Surface energy, ionisation energy and electron affinity of films with (11-20) faces

Below are the surface energy, ionisation energy and electron affinity of 15 films with (11-20) faces. The values are results of PBEsol calculations carried out with Quantum ESPRESSO.

```json
[
  {"crystal": "Ca2BrCl3(11-20)", "crystal structure": "P-6m2", "film": "11.8 Å", "surface energy (J/m²)": 0.1, "ionisation energy (eV)": 6.3, "electron affinity (eV)": 2.123},
  {"crystal": "Cd2PCl(11-20)", "crystal structure": "R3m", "film": "8.6 Å", "surface energy (J/m²)": 0.2, "ionisation energy (eV)": 5.4, "electron affinity (eV)": 4.367},
  {"crystal": "K5Br2Cl3(11-20)", "crystal structure": "R-3m", "film": "9.0 Å", "surface energy (J/m²)": 0.3, "ionisation energy (eV)": 5.7, "electron affinity (eV)": 1.541},
  {"crystal": "Cd2SeS(11-20)", "crystal structure": "P3m1", "film": "4.2 Å", "surface energy (J/m²)": 0.3, "ionisation energy (eV)": 6.0, "electron affinity (eV)": 3.775},
  {"crystal": "AlGaAsN(11-20)", "crystal structure": "R3m", "film": "7.1 Å", "surface energy (J/m²)": 0.3, "ionisation energy (eV)": 5.0, "electron affinity (eV)": 4.560},
  {"crystal": "GaBN2(11-20)", "crystal structure": "P3m1", "film": "5.7 Å", "surface energy (J/m²)": 0.4, "ionisation energy (eV)": 5.2, "electron affinity (eV)": 3.271},
  {"crystal": "In4AsP2N(11-20)", "crystal structure": "R3m", "film": "8.1 Å", "surface energy (J/m²)": 0.5, "ionisation energy (eV)": 5.2, "electron affinity (eV)": 4.457},
  {"crystal": "In3As2P(11-20)", "crystal structure": "P3m1", "film": "4.3 Å", "surface energy (J/m²)": 0.5, "ionisation energy (eV)": 5.2, "electron affinity (eV)": 3.602},
  {"crystal": "Pb2SeS(11-20)", "crystal structure": "P3m1", "film": "6.3 Å", "surface energy (J/m²)": 0.5, "ionisation energy (eV)": 4.6, "electron affinity (eV)": 4.185},
  {"crystal": "ZnIn4P4S(11-20)", "crystal structure": "R3m", "film": "4.1 Å", "surface energy (J/m²)": 0.5, "ionisation energy (eV)": 5.4, "electron affinity (eV)": 3.737},
  {"crystal": "GaAs(11-20)", "crystal structure": "wurtzite", "film": "8.0 Å", "surface energy (J/m²)": 0.6, "ionisation energy (eV)": 5.2, "electron affinity (eV)": 3.845},
  {"crystal": "GaIn4As2P3(11-20)", "crystal structure": "R3m", "film": "6.2 Å", "surface energy (J/m²)": 0.6, "ionisation energy (eV)": 5.1, "electron affinity (eV)": 4.673},
  {"crystal": "SiPbC2(11-20)", "crystal structure": "P3m1", "film": "5.1 Å", "surface energy (J/m²)": 1.2, "ionisation energy (eV)": 4.5, "electron affinity (eV)": 4.367},
  {"crystal": "YCoO3(11-20)", "crystal structure": "R-3c", "film": "8.0 Å", "surface energy (J/m²)": 1.4, "ionisation energy (eV)": 5.2, "electron affinity (eV)": 5.102},
  {"crystal": "NbSi3C4(11-20)", "crystal structure": "R3m", "film": "6.3 Å", "surface energy (J/m²)": 2.3, "ionisation energy (eV)": 4.6, "electron affinity (eV)": 4.344}
]
```

Of all crystals in the table, NbSi3C4(11-20) has the highest surface energy, at 2.3 J/m². Ca2BrCl3(11-20) has the lowest, at 0.1 J/m². There is a tendency for the ionisation energy to be lower in crystals whose surface energy is higher. YCoO3(11-20) has a higher surface energy than Pb2SeS(11-20) (1.4 J/m² against 0.5 J/m²), but its ionisation energy is higher (5.2 eV against 4.6 eV). Of the crystals in the table, 3 contain chlorine. Their mean surface energy is 0.2 J/m², while that of the others is 0.8 J/m².